A table of density of states near the Fermi level and Fermi velocity for crystals that contain titanium

This table gives calculated density of states near the Fermi level and Fermi velocity for 14 crystals that contain titanium. The calculations used PBEsol and were run in SIESTA. All structures had been relaxed with PBE before these calculations. Mean atomic masses were taken from the formulas rather than calculated.

| crystal | DOS within 0.2 eV of the Fermi level (states/eV per atom) | mean atomic mass (u) | mean Fermi velocity (×10⁵ m/s) |
|---|---|---|---|
| TiTa (Cmmm) | 1.787 | 114.4 | 3.50 |
| TiIn (CsCl type) | 1.582 | 81.3 | 2.32 |
| TiW (Cmmm) | 1.396 | 115.9 | 3.99 |
| TiAlAgRu (F-43m) | 0.741 | 70.9 | 3.70 |
| TiAlCu2 (P4mm) | 0.647 | 50.5 | 3.60 |
| TiNbSiC (R3m) | 0.613 | 45.2 | 4.07 |
| Ti2SeS (P-6m2) | 0.599 | 51.7 | 2.44 |
| TiTaSiGe (Cm) | 0.505 | 82.4 | 4.33 |
| ZrTiN2 (P4/mmm) | 0.416 | 41.8 | 7.36 |
| HfTiN2 (P4/mmm) | 0.410 | 63.6 | 7.37 |
| ZrTiN2 (R-3m) | 0.398 | 41.8 | 6.69 |
| HfTiCN (P4/mmm) | 0.287 | 63.1 | 6.83 |
| HfTiGe2 (R-3m) | 0.282 | 92.9 | 4.00 |
| TiRu (CsCl type) | 0.267 | 74.5 | 6.36 |

Where the Fermi velocity is higher, the density of states near the Fermi level is usually lower. TiW and Ti2SeS go against this. TiW has the higher Fermi velocity (3.99 ×10⁵ m/s against 2.44 ×10⁵ m/s), yet its density of states near the Fermi level is higher (1.396 states/eV per atom against 0.599 states/eV per atom). Compare TiW and HfTiGe2. Their Fermi velocity is nearly equal, 3.99 ×10⁵ m/s and 4.00 ×10⁵ m/s, while their density of states near the Fermi level clearly differs, 1.396 states/eV per atom and 0.282 states/eV per atom. The 4 crystals that contain nitrogen have a mean Fermi velocity of 7.06 ×10⁵ m/s, the rest one of 3.83 ×10⁵ m/s. Of all entries, HfTiN2 has the highest Fermi velocity (7.37 ×10⁵ m/s) and TiIn the lowest Fermi velocity (2.32 ×10⁵ m/s).